Table of density of states near the Fermi level and volume per atom: crystals that contain titanium

Calculated values of density of states near the Fermi level and volume per atom follow for 14 crystals that contain titanium. Method: PBEsol. Program: VASP. The column of mean atomic mass needs no calculation, only the formula.

```
crystal,structure,mean atomic mass (u),DOS within 0.2 eV of the Fermi level (states/eV per atom),volume per atom (Å³)
Ti2N,rutile,37,0.477,12.0
TiAl2Co2,I4mm,44,0.723,12.4
La2Ti2SO5,P4/mmm,49,0.368,13.4
TiNbVMoSi4,Pmm2,50,0.546,14.4
TiCu,P3m1,56,0.940,14.0
TiGaNi,P-62m,59,0.616,13.4
Ti2IN,P-6m2,59,0.696,14.9
HfTiNbN3,Imm2,60,0.363,10.4
TiNbWC2,R3m,70,0.375,11.9
YTiGe,P4/nmm,70,1.066,20.3
TiNbMo2,C2/m,83,1.086,15.8
TiTaNb2Cu4,P4mm,84,0.796,14.6
TiTa2W2C5,C2/m,84,0.342,10.5
TiPbSe3,cubic perovskite,98,0.489,24.0
```

The smallest volume per atom is that of HfTiNbN3, 10.4 Å³. The largest is that of TiPbSe3, 24.0 Å³. On the whole, the volume per atom is larger where the density of states near the Fermi level is higher. Not every pair follows the tendency. TiCu has a higher density of states near the Fermi level than TiPbSe3 (0.940 states/eV per atom and 0.489 states/eV per atom), but its volume per atom is smaller (14.0 Å³ and 24.0 Å³).